The following table gives the calculated maximum shift of a host atom and outward shift of the neighbours of 9 point defects in crystals that contain antimony. The calculations were carried out with LDA in CP2K.

| crystal | crystal structure | defect | max. shift of a host atom (Å) | mean outward shift of neighbours (Å) |
|---|---|---|---|---|
| CdSbSe3 | – | Sb vacancy, sheet, cell of 29 atoms | 1.331 | −0.6 |
| Al3Ga4Sb7 | Cm | Sb vacancy (site 4 of 7), cell of 41 atoms | 0.711 | −0.4 |
| Ga2SbAs | P-4m2 | Sb vacancy, cell of 31 atoms | 0.772 | −0.4 |
| Al2SbAs | P-4m2 | As vacancy, cell of 31 atoms | 0.503 | −0.3 |
| GeSb4Te7 | P-3m1 | Ge-on-Te antisite (site 4 of 4), cell of 36 atoms | 0.206 | −0.2 |
| Ge4Sb2Te7 | R-3m | Te vacancy (site 2 of 4), cell of 51 atoms | 0.220 | −0.2 |
| ZnSnSb2 | I-42d | Zn-on-Sn antisite, cell of 32 atoms | 0.170 | −0.2 |
| Bi3SbTe4SeS | – | Sb-on-Bi antisite (next to 1 Se and 5 Te), sheet, cell of 20 atoms | 0.076 | 0.0 |
| Al2GaInSb4 | I-42m | In-on-Al antisite, cell of 32 atoms | 0.117 | 0.1 |

The maximum shift of a host atom tends to be smaller where the outward shift of the neighbours is larger. An exception is provided by the In-on-Al antisite in Al2GaInSb4 and the Sb-on-Bi antisite in Bi3SbTe4SeS. The outward shift of the neighbours is larger for the In-on-Al antisite in Al2GaInSb4, at 0.1 Å compared with 0.0 Å, yet the maximum shift of a host atom of the In-on-Al antisite in Al2GaInSb4 is larger, at 0.117 Å compared with 0.076 Å. The values of the outward shift of the neighbours extend from −0.6 Å, obtained for the Sb vacancy in CdSbSe3, up to 0.1 Å, obtained for the In-on-Al antisite in Al2GaInSb4.